# Calculated minimum direct gaps of crystals of space group P6_3/mmc

For 8 crystals of space group P6_3/mmc, the minimum direct gaps were calculated with r2SCAN in VASP 6.6.1 and are given in the table. Relaxation of the structures was done first, with rVV10. Mean atomic mass comes from the formula alone, not from the calculations.

| crystal | minimum direct gap (eV) | mean atomic mass (u) |
|---|---|---|
| WTe2 | 0.992 | 146.3 |
| MoTe2 | 1.010 | 117.0 |
| WSe2 | 1.501 | 113.9 |
| MoSe2 | 1.397 | 84.6 |
| WS2 | 1.791 | 82.7 |
| WO2 | 1.604 | 71.9 |
| MoS2 | 1.651 | 53.4 |
| BN | 4.255 | 12.4 |

Where the mean atomic mass is higher, the minimum direct gap is mostly smaller. WSe2 goes against this: its mean atomic mass is higher than that of MoSe2 (113.9 u against 84.6 u), yet its minimum direct gap is larger (1.501 eV against 1.397 eV).

Minimum direct gap ranges from 0.992 eV for WTe2 to 4.255 eV for BN. Replacing one element by the next one down its group does not change the minimum direct gap in one direction: WO2 1.604 eV, WS2 1.791 eV, WSe2 1.501 eV, WTe2 0.992 eV.